For this exercise, the lattice parameter a, elastic constant C12 and density of 10 crystals with the antifluorite structure were calculated with CHGNet 0.3.0, using the chgnet package, and collected in the table below.

```
crystal  a (Å)  C12 (GPa)  density (g/cm³)
Mg2Ni    6.130      31.18             3.09
Rb2Se    8.104      12.47             3.12
Mg2Sn    6.813      35.57             3.51
Mg2Pd    6.347      36.29             4.03
Mg2Ge    6.424      51.95             3.04
Mg2Cu    6.238      28.89             3.07
Rb2S     7.818       8.28             2.82
Ga2Au    6.210      68.75             9.33
Al2Au    6.056     101.82             7.51
Rb2Te    8.604       6.31             3.11
```

The elastic constant C12 was highest for Al2Au and lowest for Rb2Te, with values of 101.82 GPa and 6.31 GPa. Crystals with a higher elastic constant C12 mostly had a smaller lattice parameter a, though the tendency was not strict.

For Mg2Ge compared with Mg2Ni, the tendency was reversed. The elastic constant C12 was 51.95 GPa against 31.18 GPa, while the lattice parameter a was 6.424 Å against 6.130 Å, so Mg2Ge had the higher elastic constant C12 and still the larger lattice parameter a. Along the series Rb2S 8.28 GPa, Rb2Se 12.47 GPa, Rb2Te 6.31 GPa, where one element moved down its group, the elastic constant C12 showed no steady trend.